Minimum direct gaps for a set of crystals that contain oxygen

For 6 crystals that contain oxygen, the minimum direct gaps were calculated with SIESTA at the WC level and are given in the table. The calculations used crystal structures relaxed with PBEsol. The mean atomic mass is not a result of the calculations. It follows directly from the chemical formula.

```
crystal     structure  mean atomic mass (u)  minimum direct gap (eV)
LiSiNO         Pca2_1                 16.26                    5.577
LaSc3B4O12        R32                 25.45                    4.315
Li2TaNbO6       Fm-3m                 38.37                    1.850
ScIn2Cu3O6       C2/m                 46.77                    1.113
Ba2ScNbO6        Amm2                 50.85                    1.483
TaCoSn2O6       Fm-3m                 57.33                    0.683
```

A higher mean atomic mass usually goes together with a smaller minimum direct gap in this table. Ba2ScNbO6 has a higher mean atomic mass than ScIn2Cu3O6 (50.85 u against 46.77 u), but its minimum direct gap is larger (1.483 eV against 1.113 eV). The minimum direct gap ranges from 0.683 eV for TaCoSn2O6 to 5.577 eV for LiSiNO.

Not all of these crystals are necessarily possible to make, and this is not shown by calculations of this kind. Some exist only on paper.